Calculated density of states near the Fermi level and mean nearest-neighbour distance for films with (10-10) faces that contain nitrogen

Here you find 18 films with (10-10) faces that contain nitrogen, each with its density of states near the Fermi level and mean nearest-neighbour distance. These numbers come from PBEsol calculations run in Quantum ESPRESSO 7.5.

| crystal | crystal structure | film | DOS within 0.2 eV of the Fermi level (states/eV per atom) | mean nearest-neighbour distance (Å) |
|---|---|---|---|---|
| HfWN2(10-10) | P-3m1 | 10.1 Å | 0.33 | 2.102 |
| HfN(10-10) | NiAs type | 8.1 Å | 0.35 | 2.199 |
| Ta2Nb2CN3(10-10) | – | 10 Å, C at the surface | 0.38 | 2.162 |
| ZrN(10-10) | NiAs type | 8.2 Å | 0.38 | 2.229 |
| HfTiN2(10-10) | P-3m1 | 8.9 Å | 0.41 | 2.049 |
| Ta2WN3(10-10) | P-62m | 17.9 Å | 0.42 | 2.029 |
| Ti2CrN3(10-10) | P-3m1 | 10.3 Å | 0.43 | 1.957 |
| WN(10-10) | NiAs type | 7.3 Å | 0.44 | 2.122 |
| TaMoN2(10-10) | – | 7 Å, N at the surface | 0.44 | 2.120 |
| Zr4AsN3(10-10) | – | 11 Å, As at the surface | 0.50 | 2.338 |
| ZrTi2N3(10-10) | P-3m1 | 5.3 Å | 0.55 | 1.944 |
| TiMoN2(10-10) | P-3m1 | 7.4 Å | 0.56 | 2.067 |
| Ti2CN(10-10) | R-3m | 4.3 Å | 0.56 | 1.962 |
| Zr2TiN3(10-10) | P-3m1 | 5.5 Å | 0.59 | 2.029 |
| Nb6C5N(10-10) | P-31m | 9.2 Å | 0.59 | 2.143 |
| ZrV2N3(10-10) | P-3m1 | 10.5 Å | 0.61 | 1.980 |
| Zr2AlN(10-10) | P6_3/mmc | 11.2 Å | 0.65 | 2.375 |
| Ti4Al2CN(10-10) | P-3m1 | 7.8 Å | 0.73 | 2.210 |

The highest density of states near the Fermi level in the table belongs to Ti4Al2CN(10-10), with 0.73 states/eV per atom, and the lowest to HfWN2(10-10), with 0.33 states/eV per atom. If you sort the crystals by mean nearest-neighbour distance, the density of states near the Fermi level does not rise or fall in any clear pattern. Averaged over the 3 crystals that contain hafnium, the density of states near the Fermi level is 0.36 states/eV per atom. For the remaining crystals the mean is 0.52 states/eV per atom.